For 16 crystals that contain ruthenium, the table gives maximum atomic spin moments as calculated with optB88-vdW in VASP 6.6.1. The crystal structures were relaxed beforehand with another method, PBE. The mean atomic mass needs no calculation of the crystal, since the formula fixes it.

```
crystal             mean atomic mass (u)  max. spin moment of an atom (μB)
KLaRu2O6 (P4/mmm)                  47.61                              0.23
NaLaRu2O6 (P4/mmm)                 46.00                              0.28
LiLaRu2O6 (P4/mmm)                 44.40                              0.37
IrRu (CsCl type)                  146.64                              0.45
TiRu2BiO6 (R3)                     55.50                              0.50
ZrRu2N3 (I4/mmm)                   55.90                              0.53
CoIrRu (Imm2)                     117.41                              0.68
V2AuRuO7 (C2)                      46.54                              0.75
Sc2RuBiO6 (R3)                     49.60                              0.77
NaRuO2 (R-3m)                      39.01                              0.86
NaLaRu2O6 (I-42m)                  46.00                              1.16
Sr3Ru2O7 (I4/mmm)                  48.08                              1.31
Ca3Ru2O7 (I4/mmm)                  36.20                              1.33
Ba3Ru2O7 (I4/mmm)                  60.51                              1.33
CoNi2Ru (F-43m)                    69.35                              1.71
MnCoRu2 (Imm2)                     79.00                              2.72
```

In this table the mean atomic mass and the maximum atomic spin moment show no clear relation. Step by step down the group, the maximum atomic spin moment goes down: LiLaRu2O6 0.37 μB, NaLaRu2O6 (P4/mmm) 0.28 μB, KLaRu2O6 0.23 μB.